# Volume per atom and density of crystals that contain platinum

Calculated values of volume per atom and density are given below for 8 crystals that contain platinum. All were obtained with AM05 using VASP 6.6.1.

| crystal | structure | volume per atom (Å³) | density (g/cm³) |
|---|---|---|---|
| Ni3PtGe4 | Pm | 13.89 | 9.9 |
| Pt2Ge | P6_3/mmc | 15.18 | 16.9 |
| MnCoNiPt | Pmmm | 11.79 | 12.9 |
| AgPt | R-3m | 15.52 | 16.2 |
| Fe2Ni5Pt | P4/mmm | 11.25 | 11.1 |
| LaPt5 | P6/mmm | 18.15 | 17.0 |
| TiNbAl2Pt4 | P4/mmm | 14.95 | 13.5 |
| FePt | P4/mmm | 13.23 | 15.7 |

Crystals with a higher density tend to have a larger volume per atom as well. Against this trend, the volume per atom of MnCoNiPt (11.79 Å³) is smaller than that of Ni3PtGe4 (13.89 Å³), even though the density of MnCoNiPt (12.9 g/cm³) is higher than that of Ni3PtGe4 (9.9 g/cm³). Density is obtained as the mean atomic mass divided by the volume per atom. With the mass in u and the volume in Å³, the quotient is multiplied by 1.6605 to give g/cm³. For the 3 crystals that contain nickel, the density averages 11.3 g/cm³, whereas the remaining crystals average 15.9 g/cm³. Among the crystals listed, LaPt5 has the highest density, at 17.0 g/cm³, and Ni3PtGe4 the lowest, at 9.9 g/cm³.